Minimum direct gap and surface energy in films that contain magnesium from calculations

For 8 films that contain magnesium, the minimum direct gap and surface energy were calculated with PBE. The calculations were done in VASP. The table shows the results.

```
crystal,crystal structure,film,minimum direct gap (eV),surface energy (J/m²)
CaMgH4(001),P2_1/m,12.0 Å,3.34,0.191
Mg5Se2S3(11-20),R3m,8.2 Å,3.01,0.477
Mg3Zn2O5(010),Immm,4.3 Å,2.25,0.760
MgZn3Se2S2(11-20),P3m1,10.0 Å,2.18,0.305
CaMg2Sb2(0001),P-3m1,22.7 Å,1.58,0.508
MgZn5O6(10-10),P31m,14.8 Å,1.37,0.902
MgCd4TeS4(100),I-4m2,8.6 Å,1.14,0.314
MgSnAs2(11-20),R3m,8.7 Å,0.56,0.460
```

The largest minimum direct gap in the table belongs to CaMgH4(001) (3.34 eV). The smallest minimum direct gap belongs to MgSnAs2(11-20) (0.56 eV). There is no obvious pattern linking the minimum direct gap to the surface energy in these data.